# How crystals of space group Fm-3m compare in formation energy, density and mean nearest-neighbour distance

What follows are the calculated formation energy, density and mean nearest-neighbour distance of 7 crystals of space group Fm-3m. The method was SevenNet-l3i5, and the program was SevenNet.

| crystal | formation energy (eV/atom) | density (g/cm³) | mean nearest-neighbour distance (Å) |
|---|---|---|---|
| Li3In | −0.2591 | 3.075 | 2.8758 |
| Cs2TlBiF6 | −2.5148 | 5.336 | 2.5714 |
| Cs2YAgF6 | −3.0152 | 4.615 | 2.4519 |
| Fe3Si | −0.3870 | 7.389 | 2.4260 |
| K2TiAgF6 | −2.7374 | 3.373 | 2.2567 |
| Sr2SnPbO6 | −1.8790 | 6.653 | 2.2512 |
| TiAlBi2O6 | −1.9881 | 8.416 | 2.0737 |

The mean nearest-neighbour distance and the density mostly pull in opposite directions. A larger mean nearest-neighbour distance usually comes with a lower density. The tendency does not hold for Cs2TlBiF6 and K2TiAgF6. Of the two, Cs2TlBiF6 has the larger mean nearest-neighbour distance, at 2.5714 Å compared with 2.2567 Å. But its density of 5.336 g/cm³ is higher than the 3.373 g/cm³ of K2TiAgF6.

The mean nearest-neighbour distance spans a range from 2.0737 Å for TiAlBi2O6 to 2.8758 Å for Li3In. Cs2YAgF6 and Fe3Si have nearly the same mean nearest-neighbour distance, 2.4519 Å and 2.4260 Å. Their density differs clearly, 4.615 g/cm³ against 7.389 g/cm³. Calculations like these cannot tell whether every one of these crystals can actually be made. Some of them exist only on paper.